Films that contain carbon: electron affinity, density of states near the Fermi level and work function

For 6 films that contain carbon, GPAW 26.7.0 calculations at the PBEsol level give the electron affinity, density of states near the Fermi level and work function shown below.

| crystal | crystal structure | film | electron affinity (eV) | DOS within 0.2 eV of the Fermi level (states/eV per atom) | work function (eV) |
|---|---|---|---|---|---|
| WSiC2(11-20) | P3m1 | 4.6 Å | 4.7 | 0.43 | 4.5 |
| Si2GeSnC2(11-20) | P3m1 | 5.2 Å | 4.5 | 0.31 | 4.7 |
| Al2CS(11-20) | R3m | 5.1 Å | 4.4 | 0.24 | 3.7 |
| SiGe2C(11-20) | P3m1 | 3.5 Å | 4.4 | 0.12 | 4.5 |
| Si2GeC(11-20) | P3m1 | 3.4 Å | 4.3 | 0.11 | 4.5 |
| GePb3C2(11-20) | P3m1 | 5.9 Å | 3.8 | 0.23 | 3.6 |

The electron affinity is largest for WSiC2(11-20), at 4.7 eV, and smallest for GePb3C2(11-20), at 3.8 eV. As electron affinity rises, density of states near the Fermi level mostly rises too. Compare SiGe2C(11-20) with GePb3C2(11-20). With 4.4 eV, SiGe2C(11-20) has the larger electron affinity (against 3.8 eV), yet its density of states near the Fermi level of 0.12 states/eV per atom is lower than the 0.23 states/eV per atom of GePb3C2(11-20).